## Calculated maximum atomic spin moment, density of states near the Fermi level, degree of spin polarisation near the Fermi level and mean nearest-neighbour distance for crystals that contain nickel

Listed below are 17 crystals that contain nickel together with their maximum atomic spin moment, density of states near the Fermi level, degree of spin polarisation near the Fermi level and mean nearest-neighbour distance, each obtained from an AM05 calculation in SIESTA.

```
crystal      structure  max. spin moment of an atom (μB)  DOS within 0.2 eV of the Fermi level (states/eV per atom)  degree of spin polarisation (%)  mean nearest-neighbour distance (Å)
NiAu              R-3m                             0.358                                                       1.24                            61.55                               2.6431
CaCoNiSb2        I-4m2                             0.498                                                       0.85                            27.54                               2.6514
Ni2AgRh           P3m1                             0.793                                                       1.53                            65.04                               2.5019
MnInNi2        Heusler                             3.398                                                       0.68                            32.85                               2.5891
Fe4Co3Ni        P4/mmm                             2.695                                                       1.01                            70.91                               2.4207
MnNi2Sn        Heusler                             3.406                                                       0.65                            25.93                               2.5899
CoNi         CsCl type                             1.635                                                       1.86                            79.46                               2.3955
CaCoNiBi2        I-4m2                             0.772                                                       0.93                            38.60                               2.7391
FeNi2             Cmmm                             2.616                                                       0.81                            62.55                               2.4584
FeNi2           I4/mmm                             2.482                                                       0.85                            50.99                               2.4582
CoNiCu              C2                             1.575                                                       1.20                            72.71                               2.4357
FeNi         CsCl type                             2.700                                                       1.63                            79.47                               2.4297
Fe2Ni           I4/mmm                             2.434                                                       0.80                            14.01                               2.4411
FeNi2      cubic Laves                             2.829                                                       1.25                            67.43                               2.4081
CaCoNiAs2        I-4m2                             0.625                                                       0.82                            33.01                               2.4863
Ni3Au       Cu3Au type                             0.506                                                       1.73                            76.49                               2.5685
Ni2Pt            P-3m1                             0.735                                                       1.62                            75.66                               2.4831
```

As a rule, though not without exceptions, the crystals with a higher degree of spin polarisation near the Fermi level are also those with a higher density of states near the Fermi level. An exception is FeNi2 (Cmmm) compared with CaCoNiBi2: although the degree of spin polarisation near the Fermi level of FeNi2 (Cmmm) is higher (62.55 % against 38.60 %), its density of states near the Fermi level is lower (0.81 states/eV per atom against 0.93 states/eV per atom).